For 7 crystals of two elements, the formation energy, density and volume per atom given below were calculated with rev-vdW-DF2 using VASP.

| crystal | structure | formation energy (eV/atom) | density (g/cm³) | volume per atom (Å³) |
|---|---|---|---|---|
| Ge7Pb | Amm2 | 0.1173 | 5.7 | 26.2 |
| Sn4P3 | R-3m | -0.0759 | 5.7 | 23.5 |
| SiP | Cmc2_1 | -0.1448 | 2.4 | 20.5 |
| HgBr | wurtzite | -0.2342 | 7.2 | 32.2 |
| PdS2 | Pbca | -0.3866 | 5.0 | 18.9 |
| FeI3 | P6_3/mcm | -0.4100 | 5.8 | 31.3 |
| HfCl3 | P6_3/mcm | -1.8618 | 4.6 | 25.5 |

Among these crystals the density is highest for HgBr (7.2 g/cm³) and lowest for SiP (2.4 g/cm³). Volume per atom and density tend to rise together, a larger volume per atom mostly going with a higher density. Although the volume per atom of SiP is larger than that of PdS2 (20.5 Å³ against 18.9 Å³), its density is lower (2.4 g/cm³ against 5.0 g/cm³). Dividing the mean atomic mass by the volume per atom gives the density. The factor 1.6605 converts the result from u per Å³ to g/cm³.